We calculated the effective hole mass, mean nearest-neighbour distance and formation energy of 10 crystals that contain zinc at the PBE level with VASP. The values are listed in the table below. The mean atomic mass requires no calculation, being determined by the composition of each crystal.

```
crystal      structure  mean atomic mass (u)  hole mass (mₑ)  mean nearest-neighbour distance (Å)  formation energy (eV/atom)
ZnPb3Te3Se         R3m                   144             0.5                                 2.89                       -0.33
Mg2Zn2HgTe5        R3m                   102             0.2                                 2.74                       -0.55
MnZnCd2Te4          Cm                   107             0.2                                 2.74                       -0.36
Mg3ZnHg2Se6       P3m1                    84             0.3                                 2.59                       -0.79
TiZnTl2S4         C2/m                    81             0.6                                 2.59                       -0.73
Cs2Zn3SeN2      P6/mmm                    71             0.6                                 2.49                       -0.16
Zn5Se3S2         I-4m2                    63             0.3                                 2.42                       -0.74
ZnAl2S4         spinel                    35             0.6                                 2.37                       -1.02
Zn6TeSO4            Cm                    51             2.1                                 2.10                       -1.07
RbZn2BCl2O3        R32                    38             2.0                                 1.93                       -1.86
```

The effective hole mass and the mean nearest-neighbour distance are inversely correlated in this set: a larger effective hole mass is mostly accompanied by a smaller mean nearest-neighbour distance. A comparison of TiZnTl2S4 and Zn5Se3S2 runs against this tendency. TiZnTl2S4 has the larger effective hole mass of the two (0.6 mₑ against 0.3 mₑ), while its mean nearest-neighbour distance (2.59 Å) is larger than that of Zn5Se3S2 (2.42 Å).